# A table of films that contain silicon with their ionisation energy, electron affinity and band gap

Calculations with HSE06@PBE in GPAW 26.7.0 give the ionisation energy, electron affinity and band gap for the 13 films that contain silicon in the table below. The crystal structures used here had been relaxed beforehand with LDA.

```
crystal           crystal structure                     film  ionisation energy (eV)  electron affinity (eV)  band gap (eV)
SnSiO4(010)                    Cmmm                    9.6 Å                     8.3                   5.047           3.21
SiGeSnN4(010)                P2_1/m                    6.2 Å                     6.7                   4.878           1.81
HfSiO4(010)                    Cmmm                    6.5 Å                     8.6                   4.543           4.08
Si6AsN5O3(110)                    –  14 Å, As at the surface                     6.0                   4.415           1.54
In2Si2O7(110)                  C2/m                   10.3 Å                     8.7                   4.294           4.37
Si3N4(0001)                  P6_3/m                    4.3 Å                     6.7                   4.025           2.67
Si15P2N18(0001)                   –    7 Å, P at the surface                     6.7                   3.925           2.78
Si5Se2O8(001)                     –   9 Å, Se at the surface                     7.2                   3.739           3.47
ZrSi3O8(010)                   Cmmm                    9.4 Å                     7.9                   3.373           4.53
Si15Sb2N18(0001)                  –   7 Å, Sb at the surface                     5.7                   3.371           2.35
SiGeN2O(100)                   P2_1                   14.3 Å                     7.7                   3.018           4.71
MgSiO3(001)                    Pnma                    9.5 Å                     8.1                   2.612           5.44
SiO2(110)                    C222_1                    4.3 Å                     9.7                   2.271           7.47
```

The band gap ranges from 1.54 eV for Si6AsN5O3(110) up to 7.47 eV for SiO2(110). In most of the table, the ionisation energy grows with the band gap, so that a larger band gap tends to come with a higher ionisation energy. SiGeN2O(100) and SnSiO4(010) go against the tendency. Although the band gap of SiGeN2O(100) is larger (4.71 eV versus 3.21 eV), its ionisation energy is lower than that of SnSiO4(010) (7.7 eV versus 8.3 eV). The 6 crystals that contain nitrogen have a mean band gap of 2.64 eV, the others one of 4.65 eV.